Take 9 crystals that contain copper. Their density, effective electron mass and maximum zone-centre phonon frequency without LO shift, as listed below, were obtained from PBEsol calculations in the unnamed code.

| crystal | structure | density (g/cm³) | electron mass (mₑ) | max. phonon at Γ, no LO shift (cm⁻¹) |
|---|---|---|---|---|
| CdCu2SiSeS3 | Cm | 4.74 | 0.15 | 488 |
| NaLiCu2S2 | Immm | 2.78 | 0.41 | 427 |
| Al2Cu2SeS3 | C2 | 3.93 | 0.19 | 430 |
| Zn2GaCuS4 | I-42m | 4.35 | 0.15 | 352 |
| ScCuSe2 | I-42d | 4.70 | 1.07 | 282 |
| NaCuH2O2 | C2 | 3.05 | 1.11 | 3433 |
| ZnCu2SiSeS3 | Cm | 4.49 | 0.17 | 484 |
| CaCu2SnSe3S | Cm | 4.76 | 0.11 | 324 |
| Zn2AlCuS4 | I-42m | 3.89 | 0.19 | 430 |

Put the effective electron mass next to the density. Where the effective electron mass is larger, the density is mostly lower. Not every pair follows this. For ScCuSe2, the effective electron mass is 1.07 mₑ, above the 0.19 mₑ of Al2Cu2SeS3. But the density of ScCuSe2 is 4.70 g/cm³, which is higher than the 3.93 g/cm³ of Al2Cu2SeS3. In the table, CaCu2SnSe3S has the highest density. That value is 4.76 g/cm³. At the other end sits NaLiCu2S2, with 2.78 g/cm³.